Entropy at 298 K, linear thermal expansion coefficient at 300 K and longitudinal speed of sound across crystals of space group Pm-3m that contain oxygen

What follows are the calculated entropy at 298 K, linear thermal expansion coefficient at 300 K and longitudinal speed of sound of 18 crystals of space group Pm-3m that contain oxygen. The method was PBEsol, and the program was VASP.

| crystal | entropy at 298 K (J/(K·mol of atoms)) | linear thermal expansion at 300 K (×10⁻⁶/K) | longitudinal speed of sound (km/s) |
|---|---|---|---|
| VO | 16 | 6 | 9.357 |
| Ca3CdO4 | 22 | 12 | 6.918 |
| BaSr3O4 | 31 | 14 | 5.423 |
| Mg3ZnO4 | 16 | 11 | 8.438 |
| MgZn3O4 | 21 | 13 | 6.895 |
| SrCd3O4 | 30 | 16 | 5.261 |
| CaCd3O4 | 26 | 13 | 5.550 |
| TaO | 23 | 5 | 6.295 |
| Mg3CdO4 | 20 | 13 | 7.506 |
| Li3BrO | 22 | 22 | 5.768 |
| Sc3AlO | 24 | 10 | 7.543 |
| Sc3GaO | 26 | 11 | 6.834 |
| Sc3InO | 27 | 11 | 6.233 |
| Ba3PbO | 49 | 16 | 3.363 |
| CaMg3O4 | 18 | 14 | 9.081 |
| Sr3CaO4 | 27 | 17 | 6.228 |
| K3IO | 43 | 31 | 3.685 |
| NbO | 20 | 5 | 8.072 |

- Look down the table, and a pattern appears. A higher entropy at 298 K generally goes with a lower longitudinal speed of sound.
- Sc3GaO and Li3BrO break the pattern. The entropy at 298 K of Sc3GaO, 26 J/(K·mol of atoms), is higher than the 22 J/(K·mol of atoms) of Li3BrO. Even so, its longitudinal speed of sound is higher: 6.834 km/s against 5.768 km/s.
- The tendency also breaks down for Sc3AlO and MgZn3O4. With 24 J/(K·mol of atoms), Sc3AlO has a higher entropy at 298 K than MgZn3O4, which has 21 J/(K·mol of atoms). Even so, the longitudinal speed of sound of Sc3AlO is higher, at 7.543 km/s versus 6.895 km/s.
- VO has the highest longitudinal speed of sound in the table. The lowest belongs to Ba3PbO.